The following table gives maximum atomic spin moment, degree of spin polarisation near the Fermi level and lattice parameter a for 6 crystals with the rock-salt structure that contain arsenic, as calculated by VASP at the r2SCAN level.

| crystal | max. spin moment of an atom (μB) | degree of spin polarisation (%) | a (Å) |
|---|---|---|---|
| GdAs | 6.8 | 77 | 5.886 |
| TbAs | 5.8 | 66 | 5.849 |
| DyAs | 4.8 | 97 | 5.827 |
| HoAs | 3.9 | 59 | 5.791 |
| ErAs | 2.8 | 96 | 5.785 |
| TmAs | 1.6 | 90 | 5.783 |

Lattice parameter a ranges from 5.783 Å for TmAs to 5.886 Å for GdAs. Ordering the table by maximum atomic spin moment gives the same sequence as ordering it by lattice parameter a, without exception.